The table holds calculated maximum atomic spin moment, density of states near the Fermi level and degree of spin polarisation near the Fermi level of 13 crystals that contain palladium. Method: r2SCAN. Program: GPAW. These calculations start from structures relaxed with another method, PBEsol.

```
crystal   structure  max. spin moment of an atom (μB)  DOS within 0.2 eV of the Fermi level (states/eV per atom)  degree of spin polarisation (%)
MnPd5          Cmmm                               4.0                                                      0.791                             15.2
MnPd      CsCl type                               4.0                                                      0.455                             34.8
MnFe2Pd3       Pmmm                               3.9                                                      0.527                             50.0
FeNiPdPt     P4/mmm                               3.3                                                      0.575                             50.1
FePdB          Ima2                               2.7                                                      0.402                             51.9
FePd         P4/mmm                               3.1                                                      0.573                             55.0
AgPd2Ru     Heusler                               2.3                                                      0.730                             63.5
FeCo2Pd      P4/mmm                               3.0                                                      0.737                             64.3
Co3Pd         P-6m2                               2.0                                                      0.779                             66.0
Fe2Pd          Immm                               3.0                                                      0.716                             66.9
Ni2Pd        I4/mmm                               0.9                                                      1.193                             73.7
CoPd           R-3m                               2.1                                                      0.993                             74.3
Ni2Pd          Immm                               0.9                                                      1.236                             78.0
```

The mean maximum atomic spin moment is 4.0 μB for the 3 crystals that contain manganese. It is 2.3 μB for the rest. A higher degree of spin polarisation near the Fermi level mostly goes with a smaller maximum atomic spin moment. Compare Fe2Pd and AgPd2Ru. For Fe2Pd, the degree of spin polarisation near the Fermi level is 66.9 %, for AgPd2Ru it is 63.5 %. So the degree of spin polarisation near the Fermi level of Fe2Pd is higher. But the maximum atomic spin moment of Fe2Pd, 3.0 μB, is larger than that of AgPd2Ru, 2.3 μB.